For 17 crystals of space group Fm-3m that contain manganese we have calculated the formation energy, maximum atomic spin moment and volume per atom with PBE, using VASP 6.6.1, and the results are collected in the following table.

| crystal | formation energy (eV/atom) | max. spin moment of an atom (μB) | volume per atom (Å³) |
|---|---|---|---|
| Mn12Tl2Ni9P6 | -0.205 | 0.0 | 11.8 |
| V3Mn20C6 | -0.127 | 1.1 | 9.7 |
| V8Mn15B6 | -0.242 | 1.6 | 10.5 |
| Mn21Pb2B6 | -0.030 | 2.0 | 10.7 |
| Mn21Sn2B6 | -0.135 | 2.2 | 10.6 |
| Mn11Cr12B6 | -0.178 | 2.3 | 10.3 |
| Mn21B6As2 | -0.176 | 2.4 | 10.1 |
| MnNi6O8 | -0.789 | 2.7 | 9.9 |
| V6Mn6Be9Cu8 | 0.130 | 2.8 | 11.5 |
| Mn3Cr20P6 | -0.142 | 3.3 | 12.0 |
| La2MnFeO6 | -2.515 | 3.4 | 11.8 |
| Ba6Mg15Mn8 | 0.161 | 3.5 | 26.9 |
| MnHg2ReO6 | -0.904 | 3.6 | 12.4 |
| Mn6Ni16Ge7 | -0.213 | 3.6 | 12.5 |
| Mn3Ir20B6 | -0.085 | 3.6 | 12.9 |
| Mg7Mn | 0.120 | 3.7 | 21.4 |
| Mn3Pt20P6 | -0.256 | 4.2 | 15.5 |

The table suggests that the volume per atom generally follows the maximum atomic spin moment: crystals whose maximum atomic spin moment is larger mostly have a volume per atom that is larger too. Looking closely, MnNi6O8 and Mn12Tl2Ni9P6 do not fit the pattern. The maximum atomic spin moment is 2.7 μB for MnNi6O8 and 0.0 μB for Mn12Tl2Ni9P6, while the volume per atom is 9.9 Å³ for MnNi6O8 and 11.8 Å³ for Mn12Tl2Ni9P6, so the volume per atom of MnNi6O8 is smaller. The maximum atomic spin moment ranges from 0.0 μB for Mn12Tl2Ni9P6 up to 4.2 μB for Mn3Pt20P6. If we separate out the 3 crystals that contain vanadium, their mean maximum atomic spin moment comes to 1.8 μB, compared with 2.9 μB for the others. As a rule, PBE overestimates volumes slightly, so the resulting densities come out slightly too low.